# Calculated effective hole mass, band gap and density of crystals of space group R3

Here we have 8 crystals of space group R3. For each one, the effective hole mass, band gap and density were calculated with r2SCAN+D3(BJ) in the unnamed code.

```
crystal         hole mass (mₑ)  band gap (eV)  density (g/cm³)
Cd2AsPSe6                 0.85           1.48            5.285
Mg6Se5S                   0.68           3.50            3.141
Na2Li2Ta3NbO12            2.57           3.83            6.585
MgTiZnSnO6                1.51           3.31            5.444
Sn3SeS5                   1.05           1.57            4.656
Zn6Se5S                   0.37           2.09            5.192
Na2Li2TaNb3O12            2.64           3.73            5.260
Mg2TiSnO6                 1.69           3.75            4.851
```

Now compare the band gap with the effective hole mass. Crystals whose band gap is larger mostly have a larger effective hole mass too. This is a tendency, not a strict rule. Not every pair follows this. For Mg6Se5S, the band gap is 3.50 eV, above the 1.57 eV of Sn3SeS5. But the effective hole mass of Mg6Se5S is 0.68 mₑ, which is smaller than the 1.05 mₑ of Sn3SeS5.

Zn6Se5S and Cd2AsPSe6 are another case. Compare the band gap first: 2.09 eV for Zn6Se5S and 1.48 eV for Cd2AsPSe6. So Zn6Se5S has the larger band gap. Now the effective hole mass: 0.37 mₑ for Zn6Se5S and 0.85 mₑ for Cd2AsPSe6. So the effective hole mass of Zn6Se5S is smaller, which goes against the tendency. Take Na2Li2TaNb3O12 and Mg2TiSnO6. The band gap barely differs, 3.73 eV versus 3.75 eV. The effective hole mass does differ, 2.64 mₑ versus 1.69 mₑ.